# Data for point defects in crystals that contain molybdenum: change in volume per atom and distance to the site's neighbours

For each of 21 point defects in crystals that contain molybdenum, the table gives the change in volume per atom and distance to the site's neighbours as calculated with PET-OMat-S in UPET.

| crystal | crystal structure | defect | change in volume (%) | mean distance to neighbours (Å) |
|---|---|---|---|---|
| CsLiMoO4 | F-43m | Mg-doped, cell of 28 atoms | 1.917 | 1.94 |
| Cr3MoO8 | Pm | 12.5% N | 0.597 | 1.95 |
| HfV2MoO8 | Cmmm | Ti-doped, cell of 24 atoms | 0.656 | 2.00 |
| CrMo3N4 | P-3m1 | Co-doped, cell of 32 atoms | 0.374 | 2.12 |
| ZrMoN2 | P-6m2 | 8.33% W | 0.008 | 2.13 |
| Mo2C | Pbcn | 25% B | 1.222 | 2.15 |
| TaMoN2 | P-3m1 | 12.5% C | 1.224 | 2.18 |
| TiAl2Mo3C2 | P3m1 | P-doped, cell of 32 atoms | 2.989 | 2.28 |
| TaMo2C3 | P-6m2 | 4.17% S | 1.550 | 2.37 |
| W3MoB8 | P3m1 | 8.33% Zr | 1.002 | 2.40 |
| MoP2 | P6_3/mmc | Ta-doped, cell of 24 atoms | 0.898 | 2.46 |
| ReMoTe2S2 | Imm2 | 25% As | 0.684 | 2.50 |
| Sr3MoO6 | P2_1/c | Se-doped, cell of 40 atoms | 3.800 | 2.63 |
| NbW2MoSi8 | Cmmm | 12.5% Ga | 1.670 | 2.68 |
| CoRu6Mo3 | P3m1 | 16.7% Cr | -1.395 | 2.70 |
| Mo | bcc | 6.25% Ta | 0.848 | 2.76 |
| TaMo | Cmmm | 6.25% Fe | -0.825 | 2.77 |
| Co4WMo3 | P-6m2 | 25% Pt | 4.361 | 2.78 |
| Al5Mo | R-3c | Cd-doped, cell of 36 atoms | 1.241 | 2.85 |
| Ru5Mo3 | Pmm2 | Pb-doped, +3% biaxial strain in the (001) plane, cell of 32 atoms | 0.609 | 2.88 |
| Pt2WMo | Pmm2 | Pb-doped, cell of 32 atoms | 1.728 | 2.89 |

No clear relation between distance to the site's neighbours and change in volume per atom appears in this table.